**Calculated values of volume per atom and Fermi velocity for crystals that contain silver**

For 17 crystals that contain silver I calculated the volume per atom and Fermi velocity with SCAN, running the calculations in GPAW 26.7.0. The results are in the table that follows.

```
crystal             volume per atom (Å³)  mean Fermi velocity (×10⁵ m/s)
AgF (rock salt)                     14.8                           1.579
TiAlAgIr (F-43m)                    14.9                           3.164
Ti2CuAg (P4mm)                      15.3                           3.833
ZrCu2Ag (Heusler)                   15.3                           4.404
Cu2AgSb (F-43m)                     16.4                           6.277
Cd2AgRh (Heusler)                   17.1                           7.590
AgTe2Se (I4/mmm)                    25.3                           8.201
AlAg (CsCl type)                    16.0                           8.629
CdAg2Ge (Heusler)                   18.3                           9.336
ZnAg2Ge (Heusler)                   16.7                           9.701
LiAg2Ge (Heusler)                   15.8                          11.210
LiAg2 (P-3m1)                       16.3                          11.609
In2Ag (C2/m)                        21.8                          11.635
InAg3 (Cu3Au type)                  18.1                          12.715
MgAg (CsCl type)                    17.7                          13.350
Cd2AgAu (Heusler)                   18.4                          14.895
CdAg (CsCl type)                    18.4                          15.141
```

On the whole, the Fermi velocity is higher where the volume per atom is larger, though not in every case. Compare AgTe2Se with MgAg. Although AgTe2Se has the larger volume per atom, 25.3 Å³ against 17.7 Å³, its Fermi velocity of 8.201 ×10⁵ m/s is lower than that of MgAg, 13.350 ×10⁵ m/s. Comparing Cd2AgRh with LiAg2Ge gives another exception. With 17.1 Å³ against 15.8 Å³, the volume per atom of Cd2AgRh is larger, whereas its Fermi velocity is lower: 7.590 ×10⁵ m/s against 11.210 ×10⁵ m/s. Of all the crystals here, AgTe2Se has the largest volume per atom (25.3 Å³), while AgF has the smallest (14.8 Å³).